# The effective hole mass and band gap of crystals that contain tellurium

This table brings together 10 crystals that contain tellurium and reports their effective hole mass and band gap, which we compute with GLLB-SC in GPAW. The crystal structures rest on a relaxation with LDA, carried out before the present calculations.

| crystal | hole mass (mₑ) | band gap (eV) |
|---|---|---|
| Bi4Sb4Te10SeS (P1) | 0.08 | 0.4 |
| TlBiTeSe (R3m) | 0.12 | 0.5 |
| Ge5Te4S (Cm) | 0.06 | 0.6 |
| CdHg5Te6 (C2) | 0.86 | 0.8 |
| Cd6Hg2Te6SeS (R3m) | 0.16 | 0.9 |
| Zn5CdTe6 (C222) | 0.27 | 1.0 |
| Zn5CdTe3Se3 (Cm) | 0.28 | 1.5 |
| ZnCd3TeSe2S (Cm) | 0.28 | 1.6 |
| Zn5CdTeSe3S2 (Cm) | 0.34 | 1.6 |
| Tl2TeCl6 (Fm-3m) | 3.32 | 3.5 |

The effective hole mass and the band gap mostly rise together in this table. Compare CdHg5Te6 with Zn5CdTe3Se3: the effective hole mass of CdHg5Te6, 0.86 mₑ, exceeds that of Zn5CdTe3Se3, 0.28 mₑ, yet the band gap of CdHg5Te6, 0.8 eV, is smaller than the 1.5 eV of Zn5CdTe3Se3. A mean effective hole mass of 0.21 mₑ characterizes the 6 crystals that contain selenium, while the remaining crystals average 1.13 mₑ. These calculations leave open whether every crystal listed here can be made. Some exist only on paper.